Crystals of space group I4/mmm that contain silicon: volume per atom and degree of spin polarisation near the Fermi level

Here we look at 9 crystals of space group I4/mmm that contain silicon. Their volume per atom and degree of spin polarisation near the Fermi level were calculated with PBEsol in the unnamed code and are given in the table.

<table>
<tr><th>crystal</th><th>volume per atom (Å³)</th><th>degree of spin polarisation (%)</th></tr>
<tr><td>SmMn2Si2</td><td>15.640</td><td>61.1</td></tr>
<tr><td>DyFe2Si2</td><td>14.340</td><td>63.2</td></tr>
<tr><td>GdPt2Si2</td><td>16.923</td><td>13.7</td></tr>
<tr><td>CeRu2Si2</td><td>16.571</td><td>23.1</td></tr>
<tr><td>ThMn2Si2</td><td>16.009</td><td>15.6</td></tr>
<tr><td>DyMn2Si2</td><td>15.043</td><td>72.3</td></tr>
<tr><td>DyCo2Si2</td><td>14.120</td><td>58.5</td></tr>
<tr><td>ErPt2Si2</td><td>16.750</td><td>57.4</td></tr>
<tr><td>ThCo2Si2</td><td>15.238</td><td>31.9</td></tr>
</table>

On the whole, the degree of spin polarisation near the Fermi level goes down as the volume per atom goes up: where the volume per atom is larger, the degree of spin polarisation near the Fermi level tends to be lower. Not every pair fits. DyMn2Si2 has a volume per atom of 15.043 Å³ and DyCo2Si2 one of 14.120 Å³, so the volume per atom of DyMn2Si2 is larger, but the degree of spin polarisation near the Fermi level of DyMn2Si2 is higher: 72.3 %, compared with 58.5 % for DyCo2Si2.

The volume per atom spans from 14.120 Å³ for DyCo2Si2 to 16.923 Å³ for GdPt2Si2. Taking only the 3 crystals that contain dysprosium, we get a mean volume per atom of 14.501 Å³. The other crystals give 16.189 Å³.